# Crystals that contain potassium and their calculated effective electron mass, minimum direct gap and effective hole mass

Using SIESTA at the PBEsol level, the effective electron mass, minimum direct gap and effective hole mass were computed for 6 crystals that contain potassium, and the table below reports them. The geometries entering the workflow had already been relaxed using PBE, not the method of the property calculations. Unlike the other columns, the mean atomic mass comes from the formula of each crystal rather than from the calculations.

```json
[
  {"crystal": "KYO2 (R-3m)", "electron mass (mₑ)": 0.697, "minimum direct gap (eV)": 4.0, "mean atomic mass (u)": 40.0, "hole mass (mₑ)": 1.028},
  {"crystal": "KZr2BiO6 (Amm2)", "electron mass (mₑ)": 1.008, "minimum direct gap (eV)": 3.7, "mean atomic mass (u)": 52.7, "hole mass (mₑ)": 1.786},
  {"crystal": "KScZr2O6 (Amm2)", "electron mass (mₑ)": 1.574, "minimum direct gap (eV)": 3.6, "mean atomic mass (u)": 36.2, "hole mass (mₑ)": 1.797},
  {"crystal": "KCa4AsO3 (P-6m2)", "electron mass (mₑ)": 0.363, "minimum direct gap (eV)": 1.7, "mean atomic mass (u)": 35.8, "hole mass (mₑ)": 2.059},
  {"crystal": "KBiO2 (R-3m)", "electron mass (mₑ)": 0.336, "minimum direct gap (eV)": 1.6, "mean atomic mass (u)": 70.0, "hole mass (mₑ)": 2.101},
  {"crystal": "KAsO2 (R-3m)", "electron mass (mₑ)": 0.353, "minimum direct gap (eV)": 1.6, "mean atomic mass (u)": 36.5, "hole mass (mₑ)": 2.224}
]
```

For most pairs of crystals in the table, the one whose effective hole mass is larger has the smaller minimum direct gap.